The elastic constant C44, elastic constant C12 and Young's modulus below were calculated for 17 crystals that contain magnesium with PBE, using the unnamed code.

| crystal | structure | C44 (GPa) | C12 (GPa) | Young's modulus (GPa) |
|---|---|---|---|---|
| LuMg3 | Cu3Au type | 39.2 | 39 | 40.77 |
| MgZnO2 | P3m1 | 43.4 | 100 | 118.89 |
| MgZn3O4 | R-3m | 56.2 | 112 | 177.99 |
| Mg4Ti2SiGeO12 | R3 | 75.3 | 138 | 226.19 |
| MgGeN2 | R3m | 52.8 | 86 | 174.18 |
| Mg3SnO | Pm-3m | 48.8 | 43 | 110.74 |
| MgCd3O4 | P3m1 | 20.4 | 77 | 62.42 |
| MgSe | rock salt | 42.4 | 34 | 101.28 |
| MgZn2Te3 | P3m1 | 14.8 | 27 | 46.42 |
| MgGeN2 | P3m1 | 54.8 | 88 | 176.82 |
| Mg6Zn2PN | P4/mmm | 20.5 | 24 | 68.68 |
| Mg2TeSe | P-6m2 | 17.4 | 40 | 60.85 |
| MgZn2Cd3O6 | P3m1 | 20.6 | 79 | 71.43 |
| Na4MgTe2Br2 | I4/mmm | 11.8 | 21 | 33.50 |
| Mg2PbSe2S | P-3m1 | 38.2 | 38 | 81.62 |
| MgHgS2 | P-4m2 | 25.3 | 31 | 46.97 |
| Mg3In | Cu3Au type | 19.1 | 27 | 48.03 |

Crystals with a higher Young's modulus mostly have a higher elastic constant C44 as well. MgCd3O4 and LuMg3 break the pattern. The Young's modulus of MgCd3O4 is higher (62.42 GPa against 40.77 GPa), but its elastic constant C44 is lower (20.4 GPa against 39.2 GPa). The highest Young's modulus belongs to Mg4Ti2SiGeO12 (226.19 GPa), the lowest to Na4MgTe2Br2 (33.50 GPa).

Calculations of this kind leave open whether all these crystals can be made. Some of them exist only on paper.